## Crystals of space group R3m: maximum atomic spin moments

The maximum atomic spin moments below were calculated for 7 crystals of space group R3m with WC, using SIESTA. Structural relaxation used a different method, PBEsol. The column of mean atomic mass follows directly from each formula.

\begin{tabular}{lrr}
\hline
crystal & mean atomic mass (u) & max. spin moment of an atom (μB) \\
\hline
CrCdSe2 & 80.59 & 3.97 \\
CrCuS2 & 44.92 & 2.81 \\
CoNi2Pd4Pt & 99.63 & 1.96 \\
CoNiPd2 & 82.62 & 1.95 \\
CoCu2Pt2 & 115.24 & 1.77 \\
CoNi2Cu & 59.97 & 1.60 \\
Ni2CuRu & 70.50 & 0.36 \\
\hline
\end{tabular}

The maximum atomic spin moment is largest for CrCdSe2, at 3.97 μB, and smallest for Ni2CuRu, at 0.36 μB. In this table, mean atomic mass and maximum atomic spin moment show no clear relation. Averaged over the 4 crystals that contain nickel, the maximum atomic spin moment is 1.47 μB. Over the remaining crystals it is 2.85 μB.